## Maximum zone-centre phonon frequency without LO shift and volume per atom of crystals that contain silicon

Calculated maximum zone-centre phonon frequency without LO shift and volume per atom of 10 crystals that contain silicon (MACE-MPA-0, MACE).

| crystal | max. phonon at Γ, no LO shift (cm⁻¹) | volume per atom (Å³) |
|---|---|---|
| Ta2SiC (Pmm2) | 385.7 | 14.49 |
| OsSi (CsCl type) | 199.3 | 12.85 |
| SiGe6O8 (P6_3mc) | 816.3 | 16.10 |
| TaWSi2Ge2 (C2/m) | 318.2 | 14.92 |
| NiPd2Si6 (Immm) | 314.8 | 15.42 |
| TaVSiC (R3m) | 527.4 | 13.01 |
| Hf3TiSi4 (Cmmm) | 349.1 | 18.25 |
| TaNbSi (P3m1) | 304.1 | 17.24 |
| Co3Mo3SiGe2 (P-6) | 368.7 | 12.97 |
| Mg4SiSnO8 (P3m1) | 852.5 | 11.75 |

These entries show no clear dependence of the volume per atom on the maximum zone-centre phonon frequency without LO shift. The maximum zone-centre phonon frequency without LO shift ranges from 199.3 cm⁻¹ for OsSi to 852.5 cm⁻¹ for Mg4SiSnO8.